Point defects in crystals that contain aluminium: substitution energy, change in volume per atom and distance to the site's neighbours

Calculated quantities: substitution energy, change in volume per atom and distance to the site's neighbours. Set: 10 point defects in crystals that contain aluminium. Method: PBEsol. Program: unnamed code.

\begin{tabular}{lrrrrr}
\hline
crystal & crystal structure & defect & substitution energy (eV) & change in volume (\%) & mean distance to neighbours (Å) \\
\hline
AlIn3BiAs3 & Amm2 & Si-doped, cell of 32 atoms & 0.1 & -2.462 & 2.5236 \\
Al & I4/mmm & V-doped, cell of 36 atoms & -0.5 & -1.105 & 2.7713 \\
Al2Ga2SbAs3 & Amm2 & Si-doped, cell of 48 atoms & 1.7 & 0.160 & 2.4525 \\
AlN & wurtzite & Ir-doped, cell of 48 atoms & 7.5 & 0.825 & 2.0738 \\
ThAl2 & cubic Laves & Zn-doped, cell of 24 atoms & 0.3 & -0.431 & 2.7940 \\
GaAl3N4 & Pm & Cd-doped, cell of 32 atoms & 5.8 & 2.707 & 2.1700 \\
AlCo2Si2 & P-3m1 & Zn-doped, cell of 45 atoms & 0.9 & 0.022 & 2.3783 \\
AlRu & CsCl type & W-doped, cell of 32 atoms & 0.3 & 0.729 & 2.5859 \\
Sr2NbAlO6 & Fm-3m & Zn-doped, cell of 40 atoms & 6.2 & 1.327 & 1.9875 \\
YAlRu3Si & P-6m2 & Ti-doped, cell of 36 atoms & 2.0 & -1.003 & 3.2451 \\
\hline
\end{tabular}

The highest substitution energy in the table belongs to Ir-doped AlN (7.5 eV), the lowest to V-doped Al (-0.5 eV). On the whole, substitution energy follows change in volume per atom. Entries with a larger change in volume per atom mostly show a higher substitution energy. Compare W-doped AlRu (change in volume per atom 0.729 %, substitution energy 0.3 eV) with Ti-doped YAlRu3Si (change in volume per atom -1.003 %, substitution energy 2.0 eV). Here the crystal with the larger change in volume per atom has the lower substitution energy. The comparison of Cd-doped GaAl3N4 with Ir-doped AlN gives a further deviation. Although the change in volume per atom of Cd-doped GaAl3N4 is larger (2.707 % against 0.825 %), the substitution energy of Cd-doped GaAl3N4 is lower (5.8 eV against 7.5 eV).

Conditions: neutral defects. Reference for exchanged atoms: the pure elements.